What follows is a table of density and lattice parameter a for 8 crystals of space group I-4m2, computed with Tersoff in LAMMPS 22 Jul 2025. Unlike the other columns, the mean atomic mass is simply worked out from the formula and is not a computed result.

| crystal | density (g/cm³) | mean atomic mass (u) | a (Å) |
|---|---|---|---|
| Si9Ge | 2.67 | 32.54 | 3.859 |
| Si5Ge | 2.89 | 35.51 | 3.870 |
| SiC | 3.12 | 20.05 | 3.030 |
| Si2C3 | 3.24 | 18.44 | 2.959 |
| Si2Ge | 3.42 | 42.93 | 3.896 |
| SiGe2 | 4.42 | 57.78 | 3.947 |
| SiGe5 | 4.89 | 65.21 | 3.974 |
| SiGe9 | 5.07 | 68.18 | 3.985 |

The lattice parameter a is largest for SiGe9 (3.985 Å) and smallest for Si2C3 (2.959 Å). If you sort the crystals by lattice parameter a, they come out in exactly the same order as when sorted by mean atomic mass, with no exception.